Calculations with SevenNet-l3i5+D3(BJ), carried out in SevenNet, provide the volume per atom and minimum optical phonon frequency of the 8 crystals that contain fluorine listed below.

| crystal | structure | volume per atom (Å³) | min. optical phonon at Γ (cm⁻¹) |
|---|---|---|---|
| Mg3HgF8 | Pmmm | 12.74 | -60.87 |
| La2Lu2N3F3 | Pm | 15.53 | 51.46 |
| Mg3CdF8 | Pmmm | 12.35 | 17.01 |
| ZrHfCl4F4 | P2 | 22.33 | 36.02 |
| CsRbF2 | P4/mmm | 22.17 | -35.60 |
| YTaBr7F | P1 | 31.48 | 25.03 |
| CuH12C4N20F2 | P4nc | 9.11 | -31.23 |
| LiYI2F2 | R3m | 24.24 | -35.16 |

The minimum optical phonon frequency ranges from -60.87 cm⁻¹ for Mg3HgF8 to 51.46 cm⁻¹ for La2Lu2N3F3. The values of minimum optical phonon frequency do not follow those of volume per atom in any recognizable pattern here. The volume per atom is nearly the same for ZrHfCl4F4 and CsRbF2 (22.33 Å³ and 22.17 Å³), but their minimum optical phonon frequencies differ clearly, at 36.02 cm⁻¹ and -35.60 cm⁻¹. In the table of phonon frequencies, negative entries denote imaginary frequencies, which indicate that the structure is not stable in this form.